Listed below are 7 crystals that contain antimony with their Fermi velocity, formation energy and mean nearest-neighbour distance. All values were computed with MS2 using VASP.

```
crystal             mean Fermi velocity (×10⁵ m/s)  formation energy (eV/atom)  mean nearest-neighbour distance (Å)
BiSb (NiAs type)                             7.604                        0.08                                 3.16
BiSb (rock salt)                             7.525                        0.02                                 3.14
BiSb (zinc blende)                           5.829                        0.35                                 3.04
BiSb (wurtzite)                              3.635                        0.19                                 2.96
GaInSb2 (C222)                              11.008                        0.00                                 2.87
GaAlSb2 (C222)                              10.681                        0.01                                 2.78
GaInSbN (Pmm2)                               7.736                        0.09                                 2.20
```

No crystal in the table exceeds BiSb (zinc blende) in formation energy (0.35 eV/atom), and none falls below GaInSb2 (0.00 eV/atom). Crystals with a higher Fermi velocity tend to have a lower formation energy. The trend does not hold for GaInSbN relative to BiSb (rock salt): Fermi velocity 7.736 ×10⁵ m/s against 7.525 ×10⁵ m/s, formation energy 0.09 eV/atom against 0.02 eV/atom. The crystal with the higher Fermi velocity thus has the higher formation energy. Within the table, the 3 crystals that contain gallium show a mean formation energy of 0.03 eV/atom, compared with 0.16 eV/atom for those that do not.